## Calculated Fermi velocity and density of states near the Fermi level of crystals that contain tantalum

Calculations with r2SCAN in VASP give the Fermi velocity and density of states near the Fermi level for the 10 crystals that contain tantalum in the table below. The crystal structures used here had been relaxed beforehand with PBEsol. Note the difference in origin: the mean atomic mass follows from the formula, while the other values were calculated.

```
crystal   structure  mean atomic mass (u)  mean Fermi velocity (×10⁵ m/s)  DOS within 0.2 eV of the Fermi level (states/eV per atom)
HfTaSi2        Immm                103.90                           6.862                                                      0.373
Ta2N      CdI2 type                125.30                           6.764                                                      0.368
MgTaZnRe      F-43m                114.21                           6.015                                                      0.452
TiTaSi2        Cmmm                 71.25                           5.175                                                      0.473
TaVN2        P4/mmm                 64.98                           4.903                                                      0.695
TaNb         P2_1/m                136.93                           4.425                                                      1.276
TaVSiC          R3m                 68.00                           3.595                                                      0.876
TaCo2Ru      P4/mmm                 99.97                           3.490                                                      0.893
ScTaGa2        Pmm2                 91.34                           3.404                                                      0.631
ZrTa          P-3m1                136.09                           3.009                                                      1.434
```

As a rule of thumb, a higher density of states near the Fermi level goes with a lower Fermi velocity in this table, with some exceptions. One exception: TaNb has a higher density of states near the Fermi level than ScTaGa2 (1.276 states/eV per atom against 0.631 states/eV per atom), while its Fermi velocity is higher (4.425 ×10⁵ m/s against 3.404 ×10⁵ m/s). Of all the crystals in the table, HfTaSi2 has the highest Fermi velocity, 6.862 ×10⁵ m/s, and ZrTa the lowest, 3.009 ×10⁵ m/s.